The table lists the shear modulus and elastic constant C12 of 9 crystals that contain tellurium, calculated with PBE+D3(BJ) in the unnamed code.

```
crystal   structure  shear modulus (GPa)  C12 (GPa)
PtSnTe4        P3m1                   16         49
Sc2TeSe        P3m1                   29         23
Mo2TeSe3      P-3m1                   40         37
NbWTe2S2      P-6m2                   30         50
Ni2TeSe        P4mm                   31         46
BiSbTe3         R3m                   25         18
TiTeS        P6_3mc                   14         43
W2Te3Se        P3m1                   43         26
ReTeS           R3m                   24         19
```

Sorting the crystals by shear modulus does not produce any clear ordering in elastic constant C12.